## Computed mean nearest-neighbour distance, surface energy, ionisation energy and electron affinity for films with (110) faces that contain selenium

The table below lists the mean nearest-neighbour distance, surface energy, ionisation energy and electron affinity of 8 films with (110) faces that contain selenium. All values were calculated with PBEsol in GPAW.

| crystal | crystal structure | film | mean nearest-neighbour distance (Å) | surface energy (J/m²) | ionisation energy (eV) | electron affinity (eV) |
|---|---|---|---|---|---|---|
| SnSe2(110) | I-42d | 8.2 Å | 2.48 | 0.525 | 5.9 | 4.8 |
| Hg2TeSe(110) | Pmc2_1 | 11.6 Å | 2.66 | 0.151 | 5.1 | 4.7 |
| GaAgSe2(110) | I-42d | 6.3 Å | 2.42 | 0.339 | 5.8 | 4.4 |
| Sn4Pb2Te3Se3(110) | P2/m | 11.3 Å | 2.87 | 0.404 | 4.5 | 4.3 |
| GeSe2(110) | I-42d | 6.1 Å | 2.31 | 0.480 | 5.7 | 4.3 |
| InAgSe2(110) | I-42d | 4.3 Å | 2.53 | 0.297 | 5.8 | 4.0 |
| Pb3SeS2(110) | I4/mmm | 6.0 Å | 2.70 | 0.175 | 4.4 | 3.0 |
| SrSe(110) | rock salt | 13.2 Å | 3.03 | 0.790 | 4.2 | 2.3 |

The mean nearest-neighbour distance was largest for SrSe(110), at 3.03 Å, and smallest for GeSe2(110), at 2.31 Å. Crystals with a higher ionisation energy generally had a smaller mean nearest-neighbour distance. An exception to this tendency was SnSe2(110): its ionisation energy was higher than that of GeSe2(110) (5.9 eV against 5.7 eV), yet its mean nearest-neighbour distance was larger (2.48 Å against 2.31 Å).